Computed densities of states near the Fermi level for crystals of two elements

We computed the densities of states near the Fermi level of 13 crystals of two elements at the r2SCAN+D4 level in VASP 6.6.1, and the table gathers the values. Before the calculations reported here, each structure was relaxed with r2SCAN. The mean atomic mass needs no calculation beyond the formula of each crystal.

\begin{tabular}{lrrr}
\hline
crystal & structure & DOS within 0.2 eV of the Fermi level (states/eV per atom) & mean atomic mass (u) \\
\hline
SiC & rock salt & 0.10 & 20 \\
KN3 & I4/mcm & 2.01 & 20 \\
SrAl4 & I4/mmm & 0.23 & 39 \\
AlCu & P-1 & 0.20 & 45 \\
Zn2C & P4\_2/mnm & 0.08 & 48 \\
MgZn2 & C2/c & 0.25 & 52 \\
AlCu3 & Pmmn & 0.31 & 54 \\
CdSi2 & R-3m & 0.30 & 56 \\
BaSi2 & R-3m & 0.30 & 64 \\
BaSi & Cmcm & 0.25 & 83 \\
Ga5Hg & P-6m2 & 0.37 & 92 \\
SbAs & R3m & 0.07 & 98 \\
In5Hg & P-6m2 & 0.42 & 129 \\
\hline
\end{tabular}

Comparing the density of states near the Fermi level with the mean atomic mass, no clear trend emerges across these crystals.